# The density of states near the Fermi level, mean nearest-neighbour distance and formation energy of crystals that contain tungsten

This table collects the density of states near the Fermi level, mean nearest-neighbour distance and formation energy of 10 crystals that contain tungsten. Each value was calculated in VASP with PBE.

| crystal | structure | DOS within 0.2 eV of the Fermi level (states/eV per atom) | mean nearest-neighbour distance (Å) | formation energy (eV/atom) |
|---|---|---|---|---|
| FeWB8 | C2/m | 0.110 | 1.811 | −0.11 |
| AlWN2 | Imm2 | 0.322 | 2.136 | −0.33 |
| NbAlWC | P6_3mc | 0.415 | 2.307 | −0.32 |
| WCS | C2/m | 0.421 | 2.074 | 0.28 |
| TaCr2W2 | I4/mmm | 0.469 | 2.650 | 0.06 |
| HfWSi | P3m1 | 0.486 | 2.565 | 0.04 |
| Cr2W3N5 | P-6m2 | 0.666 | 2.127 | −0.24 |
| TaW | P2/m | 0.772 | 2.751 | −0.05 |
| PdWSi | I4mm | 0.921 | 2.566 | 0.00 |
| K2WCl6 | Fm-3m | 1.218 | 2.638 | −1.34 |

With 2.751 Å, the mean nearest-neighbour distance of TaW is the largest in the table. That of FeWB8, 1.811 Å, is the smallest. The mean nearest-neighbour distance and the density of states near the Fermi level tend to rise together: where the mean nearest-neighbour distance is larger, the density of states near the Fermi level is mostly higher too. AlWN2 and WCS run against this tendency. AlWN2 has the larger mean nearest-neighbour distance of the two (2.136 Å and 2.074 Å), while its density of states near the Fermi level is lower (0.322 states/eV per atom and 0.421 states/eV per atom). TaCr2W2 and K2WCl6 differ little in mean nearest-neighbour distance (2.650 Å and 2.638 Å) but markedly in density of states near the Fermi level (0.469 states/eV per atom and 1.218 states/eV per atom).